# Minimum direct gap and maximum zone-centre phonon frequency without LO shift of crystals of two elements

Here we report the minimum direct gap and maximum zone-centre phonon frequency without LO shift for 8 crystals of two elements, all calculated with PBE+D2 using Quantum ESPRESSO.

```
crystal     structure  minimum direct gap (eV)  max. phonon at Γ, no LO shift (cm⁻¹)
Rb2S     antifluorite                      2.5                                   170
GaP          wurtzite                      1.4                                   378
Li2Te    antifluorite                      3.3                                   364
Rb2Te    antifluorite                      2.2                                   106
MgO         rock salt                      4.8                                   396
MgCl2            R-3m                      5.6                                   341
Si5Ge3          P-43m                      0.5                                   479
Li2Se    antifluorite                      3.4                                   371
```

Knowing the minimum direct gap of a crystal here tells little about its maximum zone-centre phonon frequency without LO shift. The maximum zone-centre phonon frequency without LO shift ranges from 106 cm⁻¹ for Rb2Te to 479 cm⁻¹ for Si5Ge3.